# Change in volume per atom and distance to the site's neighbours of hafnium-doped crystals: calculated values

We calculated the change in volume per atom and distance to the site's neighbours of 13 hafnium-doped crystals with GFN1-xTB, using tblite, and collected the results in the table below.

```
crystal  crystal structure                                                               defect  change in volume (%)  mean distance to neighbours (Å)
InAs           zinc blende                                           Hf-doped, cell of 54 atoms                -0.243                           2.5051
TiN              rock salt                                           Hf-doped, cell of 32 atoms                 0.246                           2.1411
Ti                    Cmmm  Hf-doped, +3% biaxial strain in the (10-10) plane, cell of 36 atoms                 0.573                           3.0840
ZrSe2               Pca2_1                                           Hf-doped, cell of 24 atoms                 0.617                           2.7729
Ti2CN                 R-3m                                           Hf-doped, cell of 28 atoms                 1.040                           2.1966
Nb                     bcc                                           Hf-doped, cell of 32 atoms                 1.147                           3.0161
TiVCN                  R3m                                           Hf-doped, cell of 28 atoms                 1.179                           2.1929
TiC              rock salt                                           Hf-doped, cell of 32 atoms                 1.326                           2.2432
Ti8C5                 R-3m                                           Hf-doped, cell of 26 atoms                 1.337                           2.3074
W                      bcc                                           Hf-doped, cell of 32 atoms                 1.337                           2.8948
TiS2                 Fd-3m                                           Hf-doped, cell of 48 atoms                 1.347                           2.4905
TiSi3C4              P-4m2                                           Hf-doped, cell of 32 atoms                 2.381                           2.1898
Ti3SeS2              P-6m2                                           Hf-doped, cell of 24 atoms                 3.712                           2.6330
```

The largest change in volume per atom in the table was found for Hf-doped Ti3SeS2, at 3.712 %, and the smallest for Hf-doped InAs, at -0.243 %. The change in volume per atom and the distance to the site's neighbours did not follow each other in any evident way. The crystals Hf-doped TiC and Hf-doped W had nearly the same change in volume per atom (1.326 % and 1.337 %) but clearly different values of distance to the site's neighbours (2.2432 Å and 2.8948 Å).